Crystals of space group I-4m2: lattice parameter a and minimum optical phonon frequency

Calculations with PBE+D3(BJ) in GPAW provide the lattice parameter a and minimum optical phonon frequency of 8 crystals of space group I-4m2, which are given in the table below.

| crystal | a (Å) | min. optical phonon at Γ (cm⁻¹) |
|---|---|---|
| Pb2CO2 | 3.676 | 31 |
| In3AsP2 | 4.213 | 52 |
| Al3SbAs2 | 4.127 | 68 |
| Al2GaAs2P | 3.972 | 78 |
| Sn2CO2 | 3.498 | 91 |
| Al3AsP2 | 3.909 | 103 |
| Ge2CO2 | 3.139 | 168 |
| Si2CO2 | 2.952 | 265 |

The lattice parameter a ranges from 2.952 Å for Si2CO2 to 4.213 Å for In3AsP2. A tendency can be seen in the table: a higher minimum optical phonon frequency mostly comes with a smaller lattice parameter a.

Not every pair follows this pattern. For Al3SbAs2 the minimum optical phonon frequency is 68 cm⁻¹ and for Pb2CO2 it is 31 cm⁻¹, so Al3SbAs2 has the higher minimum optical phonon frequency, yet the lattice parameter a of Al3SbAs2, 4.127 Å, is larger than the 3.676 Å of Pb2CO2. A mean lattice parameter a of 3.316 Å is found for the 4 crystals that contain oxygen, compared with 4.055 Å for the rest.